We ran PBE calculations in CP2K on 13 crystals of space group Cm, and what you see in the table are the resulting band gaps. One thing to keep in mind: the structures were relaxed beforehand with a different method, PBEsol. The mean atomic mass isn't something we calculated. It follows directly from the formula.

```
crystal         band gap (eV)  mean atomic mass (u)
ScGe2Sb3Te4Se4          0.172                    99
GeSn2C                  0.000                    81
CaInTlN2                0.305                    77
AlIn2Sb2P5              0.000                    66
Zr5Hf2CN6               0.000                    65
SiGe                    0.525                    50
Y2ScInN4                0.961                    49
Nb4VC2N3                0.000                    49
Hf2TiVO8                0.747                    49
YAl3Ga2N6               2.500                    33
ZnSiO3                  1.141                    28
SrCaH4C2Cl2O6           3.608                    20
NaLiSi4N6               4.666                    19
```

There's a tendency here in the other direction. Where the band gap is larger, the mean atomic mass is usually lower. If you compare CaInTlN2 with Nb4VC2N3, it goes against the trend. CaInTlN2 has the larger band gap (0.305 eV against 0.000 eV), and still its mean atomic mass (77 u) is higher than that of Nb4VC2N3 (49 u). We can write down one more exception with ScGe2Sb3Te4Se4 and AlIn2Sb2P5. The band gap is larger for ScGe2Sb3Te4Se4, 0.172 eV compared with 0.000 eV for AlIn2Sb2P5. For mean atomic mass, though, the value of ScGe2Sb3Te4Se4, 99 u, is higher than the value of AlIn2Sb2P5, 66 u. Whether all of these crystals can be made is a separate question that calculations of this kind do not answer, since some exist only on paper.